### Calculated densities of states near the Fermi level: crystals of space group Cmmm

The table below collects the densities of states near the Fermi level for 9 crystals of space group Cmmm, computed with AM05 in SIESTA. These calculations start from structures relaxed earlier with another method, namely PBEsol. As for the mean atomic mass, that's read straight off the formula rather than computed.

\begin{tabular}{lrr}
\hline
crystal & DOS within 0.2 eV of the Fermi level (states/eV per atom) & mean atomic mass (u) \\
\hline
BaCu3O4 & 0.373 & 49.0 \\
NbMo & 0.599 & 94.4 \\
HfVO4 & 0.604 & 48.9 \\
ZrMnGa2 & 0.618 & 71.4 \\
HfMnGa2 & 0.620 & 93.2 \\
TiMnGa2 & 0.659 & 60.6 \\
TaNb & 1.365 & 136.9 \\
AgRu & 1.460 & 104.5 \\
PdPt3 & 1.829 & 172.9 \\
\hline
\end{tabular}

- There's a trend here: go to a higher density of states near the Fermi level and the mean atomic mass tends to be higher too.
- Not every pair fits. With 0.659 states/eV per atom, TiMnGa2 has a higher density of states near the Fermi level than NbMo (0.599 states/eV per atom), and still its mean atomic mass of 60.6 u is lower than that of NbMo, 94.4 u.
- For TiMnGa2 0.659 states/eV per atom, ZrMnGa2 0.618 states/eV per atom, HfMnGa2 0.620 states/eV per atom, where one element steps down a group, the density of states near the Fermi level does not rise or fall consistently from one crystal to the next.
- If we look down the density of states near the Fermi level column, PdPt3 has the highest density of states near the Fermi level, 1.829 states/eV per atom, while BaCu3O4 has the lowest density of states near the Fermi level, 0.373 states/eV per atom.